### Table of density and formation energy for crystals that contain potassium

We use UPET to calculate, with PET-OMat-S, the density and formation energy of 10 crystals that contain potassium. The table collects the results.

| crystal | density (g/cm³) | formation energy (eV/atom) |
|---|---|---|
| K3NaFeCl6 (R-3m) | 2.058 | −1.713 |
| K2TaAgS4 (Fddd) | 3.525 | −1.054 |
| KHf2InSe6 (Amm2) | 5.566 | −0.883 |
| K2BrCl (P4/mmm) | 2.277 | −1.978 |
| KLuHf2Se6 (Amm2) | 5.958 | −1.220 |
| KIn2PC (P4mm) | 3.932 | 0.441 |
| Cs3KAg2Bi2 (Pm) | 5.019 | −0.325 |
| K3GaP2 (C2/c) | 1.822 | −0.388 |
| K2BaSi4 (Ima2) | 2.501 | −0.159 |
| KPbP (Imma) | 5.307 | −0.016 |

In this table, the formation energy and the density show no clear relation. We find the highest density for KLuHf2Se6, at 5.958 g/cm³, and the lowest density for K3GaP2, at 1.822 g/cm³.